### Calculated formation energy and maximum atomic spin moment for crystals that contain cobalt

This section reports calculated formation energy and maximum atomic spin moment for 11 crystals that contain cobalt. All values come from PBE calculations carried out in VASP.

| crystal | structure | formation energy (eV/atom) | max. spin moment of an atom (μB) |
|---|---|---|---|
| LaCo5P3 | Cmcm | −0.812 | 0.00 |
| Nb3Co4Si7 | Cmcm | −0.335 | 0.00 |
| Zr2Co3Ge | P6_3/mmc | −0.501 | 0.00 |
| Ta4Co9Rh3 | P-6m2 | −0.292 | 0.00 |
| Lu2Ga3Co | P6_3/mmc | −0.574 | 0.32 |
| CoRu | CsCl type | 0.335 | 1.40 |
| La6CoHg22 | Fm-3m | −0.254 | 1.68 |
| CoNiPBr | P3m1 | 0.008 | 1.85 |
| Fe2CoNi5Pt8 | I-42m | −0.116 | 2.99 |
| MnCoGe | Pnma | −0.185 | 3.18 |
| MnCoNi6 | C2/m | −0.036 | 3.27 |

Taken as a whole, the table suggests that a larger maximum atomic spin moment usually accompanies a higher formation energy. An exception is CoRu compared with MnCoGe: although the formation energy of CoRu is higher (0.335 eV/atom against −0.185 eV/atom), its maximum atomic spin moment is smaller (1.40 μB against 3.18 μB). A mean maximum atomic spin moment of 2.70 μB is found for the 3 crystals that contain nickel, and one of 0.82 μB for those that do not.